Calculated values of layer spacing and effective electron mass for 13 sheets that contain sulfur are collected in the table. The calculations used r2SCAN+D3(BJ) in GPAW.

| crystal | form | layer spacing (Å) | electron mass (mₑ) |
|---|---|---|---|
| InS | 2 layers | 8.1955 | 0.233 |
| Ga2SeS | 4 layers | 7.8899 | 0.436 |
| GaS | 2 layers | 7.7686 | 0.509 |
| MoSeS | 2 layers | 6.4270 | 0.516 |
| WSeS | 3 layers | 6.3849 | 0.328 |
| W2TeS3 | 2 layers | 6.2689 | 0.440 |
| WS2 | 2 layers | 6.2185 | 0.300 |
| SnSeS | 3 layers | 6.1022 | 0.354 |
| Hf3SeS5 | 3 layers | 5.9745 | 0.459 |
| ZrPtSe2S2 | 2 layers | 5.9737 | 0.410 |
| ZrSn2S6 | 2 layers | 5.9616 | 0.681 |
| PtSnSe2S2 | 3 layers | 5.7753 | 0.562 |
| SiS2 | 4 layers | 5.5429 | 0.274 |

With 0.681 mₑ, ZrSn2S6 has the largest effective electron mass in the table, while InS has the smallest, 0.233 mₑ. Comparing the effective electron mass with the layer spacing row by row gives no clear pattern. For the 3 crystals that contain tin, the mean effective electron mass comes to 0.532 mₑ. The other crystals give a mean of 0.391 mₑ.